Calculated formation energy and density of states near the Fermi level of crystals of four elements

Below, 6 crystals of four elements are listed together with their formation energy and density of states near the Fermi level. All values were computed in GPAW with PBEsol.

| crystal | formation energy (eV/atom) | DOS within 0.2 eV of the Fermi level (states/eV per atom) |
|---|---|---|
| KTiSeO (Pmm2) | -1.562 | 0.531 |
| Ti2NiSe2S2 (Cm) | -1.128 | 0.381 |
| HfTa3WC5 (Imm2) | -0.582 | 0.329 |
| CoNiSi2Ge2 (R-3m) | -0.374 | 0.200 |
| Cs2Zn3GeAs4 (C222) | -0.320 | 0.129 |
| GaAu2Si2B (P-6m2) | 0.612 | 0.234 |

Formation energy and density of states near the Fermi level are negatively correlated in this set: crystals whose formation energy is higher mostly have a lower density of states near the Fermi level. This does not apply to every pair. GaAu2Si2B has a higher formation energy than CoNiSi2Ge2 (0.612 eV/atom and -0.374 eV/atom) and nevertheless a higher density of states near the Fermi level (0.234 states/eV per atom and 0.200 states/eV per atom). The highest density of states near the Fermi level in the table belongs to KTiSeO (0.531 states/eV per atom), the lowest density of states near the Fermi level to Cs2Zn3GeAs4 (0.129 states/eV per atom).